**Table of minimum direct gap and effective electron mass for crystals of space group R3m**

Here the calculated minimum direct gap and effective electron mass are shown for 7 crystals of space group R3m. The values come from GFN1-xTB calculations carried out in tblite 0.8.0. The crystal structures used here were relaxed beforehand with PBEsol.

| crystal | minimum direct gap (eV) | electron mass (mₑ) |
|---|---|---|
| Si7Ge | 0.99 | 0.31 |
| Si9Ge | 1.07 | 0.33 |
| Si6GeC7 | 2.99 | 0.52 |
| Si4SnC5 | 2.92 | 0.60 |
| Si2C3 | 1.50 | 0.62 |
| TiSi6C7 | 0.84 | 1.67 |
| HfSi6C7 | 1.60 | 3.56 |

For these crystals, the effective electron mass does not follow the minimum direct gap in any clear way. The 3 crystals that contain germanium have a mean effective electron mass of 0.39 mₑ, against 1.61 mₑ for the rest.